Point defects in crystals that contain germanium: outward shift of the neighbours, maximum shift of a host atom and defect formation energy

The table below gives the calculated outward shift of the neighbours, maximum shift of a host atom and defect formation energy of 8 point defects in crystals that contain germanium, obtained with PBEsol in the unnamed plane-wave code.

| crystal | crystal structure | defect | mean outward shift of neighbours (Å) | max. shift of a host atom (Å) | defect formation energy (eV) |
|---|---|---|---|---|---|
| Si2Ge3SnN8 | Pm | N vacancy (site 3 of 8), cell of 41 atoms | 0.0 | 0.314 | 4.32 |
| PtIrSiGe | Pmc2_1 | Ir-on-Si antisite, cell of 32 atoms | 0.0 | 0.271 | 3.89 |
| Ti2Si3Ge | C2 | Ti vacancy (next to 2 Ge and 8 Si), cell of 35 atoms | 0.0 | 0.180 | 3.83 |
| SiGe | Cm | Ge vacancy (site 3 of 5), cell of 29 atoms | -0.4 | 0.478 | 3.40 |
| Ni2Pt2SiGe3 | Pm | Pt vacancy (next to 4 Ge, 4 Ni and 2 Si), cell of 31 atoms | -0.1 | 0.350 | 1.66 |
| SiGeSn | P3m1 | Si vacancy (next to 3 Si and 1 Sn), cell of 23 atoms | -0.5 | 2.022 | 1.26 |
| Ge9Sn | R3m | Ge vacancy (site 3 of 9), cell of 29 atoms | -0.5 | 0.530 | 0.93 |
| Si3Ge6SnPb2 | P31m | Pb-on-Si antisite (next to 3 Ge and 1 Pb), cell of 36 atoms | 0.2 | 0.281 | 0.19 |

On the whole, the outward shift of the neighbours is smaller where the maximum shift of a host atom is larger. One exception is the Pb-on-Si antisite in Si3Ge6SnPb2, whose maximum shift of a host atom of 0.281 Å is larger than the 0.180 Å of the Ti vacancy in Ti2Si3Ge, whilst its outward shift of the neighbours, 0.2 Å, is larger than 0.0 Å. The energies are for neutral defects, taking the pure elements as the source and sink of atoms.